### Films with (001) faces, computed ionisation energy, minimum direct gap and mean nearest-neighbour distance

The table lists the ionisation energy, minimum direct gap and mean nearest-neighbour distance of 15 films with (001) faces, calculated with PBE in VASP.

| crystal | crystal structure | film | ionisation energy (eV) | minimum direct gap (eV) | mean nearest-neighbour distance (Å) |
|---|---|---|---|---|---|
| LuNbO4(001) | P2/c | 10.5 Å | 7.3 | 3.301 | 1.94 |
| Si5S2O8(001) | – | 9 Å, S at the surface | 7.1 | 2.946 | 1.67 |
| TaNO(001) | P2_1/c | 7.7 Å | 6.8 | 1.989 | 1.95 |
| TaAlO4(001) | P2/c | 7.4 Å | 6.6 | 2.957 | 1.88 |
| Al4GeO8(001) | C2/m | 15.2 Å | 6.6 | 1.899 | 1.80 |
| ScGaO3(001) | C2/m | 17.6 Å | 6.5 | 2.484 | 1.90 |
| TiO2(001) | I4_1/amd | 4.9 Å | 6.2 | 2.136 | 1.94 |
| Na4SnS4(001) | P-42_1c | 10.5 Å | 5.9 | 2.070 | 2.59 |
| MgS(001) | rock salt | 10.4 Å | 5.6 | 3.212 | 2.56 |
| MgHf2O5(001) | Cmcm | 15.7 Å | 5.4 | 3.843 | 1.99 |
| TlI(001) | rock salt | 14.2 Å | 5.4 | 2.512 | 3.41 |
| NaBiO2(001) | C2/c | 4.8 Å | 4.8 | 2.374 | 2.15 |
| CaMgS2(001) | – | 10 Å, Ca at the surface | 4.6 | 2.595 | 2.61 |
| PbSe(001) | rock salt | 15.5 Å | 4.5 | 0.775 | 2.98 |
| KNaTe(001) | Pnma | 9.4 Å | 3.5 | 1.785 | 3.18 |

A higher ionisation energy mostly goes with a smaller mean nearest-neighbour distance in this table. LuNbO4(001) has a higher ionisation energy than Al4GeO8(001) (7.3 eV against 6.6 eV). Its mean nearest-neighbour distance is nevertheless larger: 1.94 Å against 1.80 Å.

The same holds for TaNO(001) against ScGaO3(001): ionisation energy 6.8 eV against 6.5 eV, hence higher for TaNO(001), while the mean nearest-neighbour distance of TaNO(001) (1.95 Å) is larger than the 1.90 Å of ScGaO3(001). TlI(001) has the largest mean nearest-neighbour distance in the table (3.41 Å), and Si5S2O8(001) has the smallest mean nearest-neighbour distance (1.67 Å).